I used FLEUR with PBE to calculate the band gaps of the 8 crystals of space group R-3 in this table. Structure relaxation was done earlier, with PBEsol. Unlike the other columns, the mean atomic mass follows directly from the formula.

| crystal | mean atomic mass (u) | band gap (eV) |
|---|---|---|
| Sn | 119 | 0.00 |
| Ge | 73 | 0.00 |
| SnPb6Te7 | 161 | 0.55 |
| TiSn3O8 | 44 | 2.04 |
| ScInO3 | 42 | 3.33 |
| CsBrF6 | 41 | 4.06 |
| Li8GeO6 | 15 | 4.31 |
| AlGaF6 | 26 | 6.26 |

Sorting by band gap roughly reverses the order by mean atomic mass, since larger band gaps tend to come with lower mean atomic masses. One pair that does not fit is SnPb6Te7 (band gap 0.55 eV, mean atomic mass 161 u) and Ge (band gap 0.00 eV, mean atomic mass 73 u). The band gap of SnPb6Te7 is larger, and still its mean atomic mass is higher. I split the table: the 3 crystals that contain tin average 0.86 eV in band gap, the remaining ones 3.59 eV.